## Table of minimum direct gap and volume per atom for crystals that contain sulfur

Calculations with vdW-DF-cx in SIESTA 5.4.2 give the minimum direct gap and volume per atom of the 9 crystals that contain sulfur shown in the table. Whether every crystal in the list can be made is not decided by such calculations. Some of them are purely hypothetical.

| crystal | minimum direct gap (eV) | volume per atom (Å³) |
|---|---|---|
| InAgSeS (I2_12_12_1) | 0.2 | 26.280 |
| TiPbSO2 (P4/mmm) | 0.3 | 15.241 |
| TiS3 (P2_1/m) | 0.3 | 18.110 |
| GaAgSeS (I2_12_12_1) | 0.8 | 23.338 |
| ZrS2 (P4_2/nmc) | 0.8 | 20.329 |
| TaAgS3 (R3c) | 0.9 | 19.753 |
| GeS2 (P4_2/nmc) | 1.0 | 21.761 |
| Ag3SBr (R3) | 1.0 | 21.950 |
| Mg2SeS (R3m) | 2.8 | 25.191 |

- No clear trend connects the minimum direct gap with the volume per atom for these crystals.
- For the 3 entries that contain selenium, the volume per atom averages 24.936 Å³. For all other entries it averages 19.524 Å³.
- The volume per atom ranges from 15.241 Å³ for TiPbSO2 to 26.280 Å³ for InAgSeS.